Below are 14 point defects in crystals that contain magnesium. For each one the table gives the maximum atomic spin moment and gap between filled and empty levels, as calculated with r2SCAN in the unnamed code. The geometries come from an earlier relaxation with PBEsol.

| crystal | crystal structure | defect | max. spin moment of an atom (μB) | gap between filled and empty levels (eV) |
|---|---|---|---|---|
| Mg5ZnO6 | Amm2 | Zn vacancy, cell of 47 atoms | 0.2 | 0.00 |
| MgF2 | P4_2/mnm | Mg vacancy, cell of 23 atoms | 0.4 | 0.00 |
| Mg3Zn2O5 | R-3m | Zn vacancy, cell of 39 atoms | 0.2 | 0.00 |
| Mg2Zn3CdO6 | R3 | Mg vacancy (site 2 of 2), cell of 23 atoms | 0.4 | 0.00 |
| MgV2O6 | Amm2 | O vacancy (2-fold site), cell of 35 atoms | 0.7 | 0.00 |
| MgZn2O3 | Cm | Cu-doped, cell of 36 atoms | 0.7 | 0.51 |
| Mg3Zn2HgO6 | C2 | N-doped, cell of 36 atoms | 0.5 | 0.78 |
| MgZnO2 | R-3m | 12.5% Au, −1.5% biaxial strain in the (0001) plane | 0.5 | 0.78 |
| Mg4ZnO5 | C2/m | Cu-doped, cell of 50 atoms | 0.7 | 0.83 |
| MgHfTiO5 | Amm2 | V-doped, cell of 48 atoms | 0.7 | 1.16 |
| MgTiGeO5 | Amm2 | Cu-doped, cell of 48 atoms | 0.7 | 1.32 |
| MgCoGeO4 | Imma | Mg-on-Co antisite, cell of 28 atoms | 2.4 | 1.46 |
| Mg2SiO4 | P-3m1 | N-doped, cell of 42 atoms | 0.5 | 1.70 |
| MgZn4O5 | C2/m | Ni-doped, cell of 30 atoms | 1.6 | 1.97 |

On the whole, maximum atomic spin moment and gap between filled and empty levels go together here: where the maximum atomic spin moment is larger, the gap between filled and empty levels is usually larger too. Counterexample: the O vacancy in MgV2O6, maximum atomic spin moment 0.7 μB, gap between filled and empty levels 0.00 eV, against N-doped Mg3Zn2HgO6, maximum atomic spin moment 0.5 μB, gap between filled and empty levels 0.78 eV. The maximum atomic spin moment is larger for the O vacancy in MgV2O6, the gap between filled and empty levels smaller.